Listed below are the formation energy and bulk modulus of 10 crystals that contain scandium, as calculated with PET-OMat-S in UPET. The mean atomic mass in the table is not a calculated result. It follows directly from the formula.

```
crystal     structure  mean atomic mass (u)  formation energy (eV/atom)  bulk modulus (GPa)
YScAl2N4           Pm                 30.48                       −1.38                 141
Sc6AlInN8        P2/m                 32.72                       −1.55                 193
YSc4N5           Immm                 33.88                       −1.90                 183
YSc2GaN4         Pmmm                 38.07                       −1.37                 178
ScGa5N6         P-4m2                 39.80                       −0.68                 158
YSc3InN5          R3m                 40.86                       −1.45                 178
Y2Sc3In3N8         Pm                 48.07                       −1.04                 163
ScIn3N4         Pm-3m                 55.68                       −0.26                 164
ScNbGe2        Pmn2_1                 70.78                       −0.56                 116
Sc5NiAg4       P4/mmm                 71.50                       −0.32                  84
```

Crystals with a higher bulk modulus mostly have a lower formation energy. This does not hold for ScIn3N4 and YScAl2N4. The bulk modulus of ScIn3N4 is higher (164 GPa against 141 GPa), but its formation energy of −0.26 eV/atom is higher than the −1.38 eV/atom of YScAl2N4. Looking at the bulk modulus column, the values range from 84 GPa for Sc5NiAg4 up to 193 GPa for Sc6AlInN8.